### The birefringence and refractive index of crystals that contain oxygen

This table holds calculated values of the birefringence and refractive index for 10 crystals that contain oxygen, obtained with PBEsol in VASP 6.6.1.

| crystal | structure | birefringence, extraordinary less ordinary index | long-wavelength refractive index |
|---|---|---|---|
| CrCdO4 | I4_1/amd | 0.045 | 2.15 |
| HfTiPb2O6 | P4mm | -0.082 | 2.56 |
| Na2GeTeO6 | R3 | -0.233 | 1.82 |
| ZrTi3O8 | P-42m | -0.326 | 2.70 |
| HfTiO4 | I4_1md | 0.170 | 2.49 |
| YCuO2 | P6_3/mmc | -0.134 | 2.24 |
| Li8GeO6 | R-3 | 0.019 | 1.82 |
| ScZnGaO4 | R3m | -0.027 | 2.11 |
| GeO2 | P6_322 | 0.008 | 1.63 |
| Ba2SiO4 | I4/mmm | -0.037 | 2.08 |

Comparing the refractive index with the birefringence, we see no consistent pattern in this table.